### Table of elastic constant C44 and volume per atom for crystals that contain gold

I used MACE with MACE-MPA-0 to calculate the elastic constant C44 and volume per atom of 8 crystals that contain gold. The table collects the results.

```json
[
  {"crystal": "InCuAgAu (F-43m)", "C44 (GPa)": 36.27, "volume per atom (Å³)": 17.45},
  {"crystal": "FeAuPt2 (P4/mmm)", "C44 (GPa)": 79.83, "volume per atom (Å³)": 15.46},
  {"crystal": "CoAuPb4 (I422)", "C44 (GPa)": 10.01, "volume per atom (Å³)": 24.37},
  {"crystal": "La2AgAu4Pb (R-3m)", "C44 (GPa)": 8.44, "volume per atom (Å³)": 24.12},
  {"crystal": "Ni2AuPb (Heusler)", "C44 (GPa)": 42.60, "volume per atom (Å³)": 15.75},
  {"crystal": "Rb4AuIrC4 (P-3m1)", "C44 (GPa)": 4.48, "volume per atom (Å³)": 26.95},
  {"crystal": "Fe2Co2Au3Pt (P4mm)", "C44 (GPa)": 49.52, "volume per atom (Å³)": 14.81},
  {"crystal": "LaTi2AuO6 (P4/mmm)", "C44 (GPa)": 35.81, "volume per atom (Å³)": 12.04}
]
```

Where the volume per atom is larger, the elastic constant C44 tends to be lower. One deviation concerns FeAuPt2 and LaTi2AuO6: with 15.46 Å³ against 12.04 Å³, FeAuPt2 has the larger volume per atom, yet its elastic constant C44, 79.83 GPa, is higher than the 35.81 GPa of LaTi2AuO6. Of the crystals listed, Rb4AuIrC4 has the largest volume per atom (26.95 Å³) and LaTi2AuO6 the smallest volume per atom (12.04 Å³).

Not all of the crystals here are known to be makeable, and calculations of this kind do not decide it. Some exist only on paper.